**Band gaps for a set of crystals that contain sodium**

For this exercise we took 15 crystals that contain sodium and calculated their band gaps with r2SCAN, using the unnamed plane-wave code. The results are in the table. Note for beginners: the mean atomic mass was obtained from the chemical formula alone, not from the calculations.

\begin{tabular}{lrrr}
\hline
crystal & structure & band gap (eV) & mean atomic mass (u) \\
\hline
NaSrI3 & cubic perovskite & 3.10 & 98.26 \\
Na2WO4 & spinel & 5.71 & 41.97 \\
NaH & P6\_3/mmc & 3.67 & 12.00 \\
NaI & P6\_3/mmc & 4.19 & 74.95 \\
NaCrO2 & R-3m & 2.47 & 26.75 \\
NaF & NiAs type & 7.18 & 20.99 \\
NaMgI3 & cubic perovskite & 1.82 & 85.60 \\
NaF & zinc blende & 6.26 & 20.99 \\
NaCaBr3 & cubic perovskite & 3.79 & 60.56 \\
NaCaI3 & cubic perovskite & 3.08 & 88.75 \\
NaGeCl3 & cubic perovskite & 0.77 & 40.39 \\
NaZnCl3 & cubic perovskite & 2.34 & 38.94 \\
NaLa & WC type & 0.00 & 80.95 \\
NaB & rock salt & 0.00 & 16.90 \\
NaNbO3 & cubic perovskite & 2.09 & 32.78 \\
\hline
\end{tabular}

We also compared the mean atomic mass with the band gap, but in this table the two showed no clear relation. In the series NaMgI3 1.82 eV, NaCaI3 3.08 eV, NaSrI3 3.10 eV, only one element changed, each time to the next one down the same group. Each step raised the band gap.